**Computed maximum atomic spin moment, density of states near the Fermi level and degree of spin polarisation near the Fermi level of crystals that contain manganese**

In VASP, we ran LDA calculations on 14 crystals that contain manganese. The table holds the resulting maximum atomic spin moment, density of states near the Fermi level and degree of spin polarisation near the Fermi level. The structures used here come from an earlier relaxation with PBE, not with the method of the present calculations.

| crystal | max. spin moment of an atom (μB) | DOS within 0.2 eV of the Fermi level (states/eV per atom) | degree of spin polarisation (%) |
|---|---|---|---|
| Sc2Mn2N3Cl3 (P-6m2) | 3.7 | 0.228 | 71.67 |
| MnAu2 (I4/mmm) | 3.8 | 0.359 | 8.59 |
| Mn2Bi2Se2O3 (I4/mmm) | 3.6 | 0.431 | 8.19 |
| VMnB2S6 (R-3) | 3.8 | 0.480 | 89.44 |
| Ta2MnFe (P4/mmm) | 0.8 | 0.715 | 52.71 |
| Mn2GaFeC (P4/mmm) | 1.3 | 0.846 | 30.40 |
| Nb2MnFe (P4/mmm) | 0.9 | 0.850 | 47.89 |
| MnGeSn (P4/nmm) | 2.6 | 0.960 | 38.27 |
| MnFeCoNi (P4mm) | 3.2 | 1.030 | 58.99 |
| Zr3Hf4Mn (Pmm2) | 3.1 | 1.064 | 4.86 |
| MnCoPdPt (Pmm2) | 3.4 | 1.103 | 31.64 |
| Mn3Co3Sn2 (Amm2) | 2.2 | 1.363 | 25.84 |
| MnFe2Co (P2/m) | 2.2 | 1.568 | 19.43 |
| MnCoNi2 (F-43m) | 2.9 | 1.829 | 36.89 |

The degree of spin polarisation near the Fermi level ranges from 4.86 % for Zr3Hf4Mn to 89.44 % for VMnB2S6. The degree of spin polarisation near the Fermi level does not follow the density of states near the Fermi level in any clear way here.